Crystals that contain gallium: band gap and mean nearest-neighbour distance

r2SCAN calculations in VASP 6.6.1 supplied the band gap and mean nearest-neighbour distance of the 8 crystals that contain gallium in the following table. Mean atomic masses were obtained from the formulae rather than computed.

\begin{tabular}{lrrr}
\hline
crystal & mean atomic mass (u) & band gap (eV) & mean nearest-neighbour distance (Å) \\
\hline
Ta3Nb3Ga4 (Amm2) & 110.0 & 0.000 & 2.57 \\
GaAgTe2 (R3m) & 108.2 & 0.000 & 2.65 \\
Al2Ga5Bi3As4 (R3m) & 94.9 & 0.000 & 2.53 \\
AlGa3As3N (Pmm2) & 59.4 & 0.267 & 2.28 \\
TiGa (CsCl type) & 58.8 & 0.000 & 2.73 \\
AlGaIn2N4 (I-42m) & 47.8 & 1.149 & 1.98 \\
Sc3GaInN5 (I4mm) & 38.9 & 0.899 & 2.17 \\
Ga2NiO4 (I4/mmm) & 37.4 & 0.000 & 1.81 \\
\hline
\end{tabular}

Sorting the table by mean nearest-neighbour distance shows the mean atomic mass increasing for the most part. TiGa and Ta3Nb3Ga4 do not fit the pattern. With 2.73 Å, TiGa has a larger mean nearest-neighbour distance than Ta3Nb3Ga4 with 2.57 Å, yet the mean atomic mass of TiGa (58.8 u) is lower than that of Ta3Nb3Ga4 (110.0 u).